What follows is a table of 10 crystals of space group P3m1. The density and mean nearest-neighbour distance in it were calculated at the PBE+D3(BJ) level with the unnamed code. The mean atomic mass isn't a calculated result. It follows directly from the chemical formula.

```
crystal     density (g/cm³)  mean nearest-neighbour distance (Å)  mean atomic mass (u)
HfSn2Se3S3            5.819                                2.620                  83.2
NaInBr4               4.588                                2.876                  76.2
GaIn7TeSe7            5.492                                2.663                  97.1
TaW3Se4S4             8.597                                2.475                  98.0
HfPI                  7.121                                2.678                 112.1
ScB5N6                2.405                                1.551                  15.3
Ta3WSeS7              7.709                                2.462                  85.8
TiPbN2                6.888                                2.014                  70.8
WMoTeSe3              8.558                                2.564                 107.4
Ge5Se3S7              4.510                                2.460                  55.0
```

There is a general tendency for the mean atomic mass to be higher when the density is higher, but it is a tendency, not a strict rule. For TaW3Se4S4 and HfPI, the density is 8.597 g/cm³ and 7.121 g/cm³, and the mean atomic mass is 98.0 u and 112.1 u. Here the crystal with the higher density has the lower mean atomic mass, against the tendency. Why is HfPI less dense than TaW3Se4S4 when its atoms are heavier? Each atom takes up more space, 26.1 Å³ against 18.9 Å³, and that more than makes up for the extra mass. Of all the entries, ScB5N6 has the lowest density (2.405 g/cm³), while TaW3Se4S4 has the highest (8.597 g/cm³).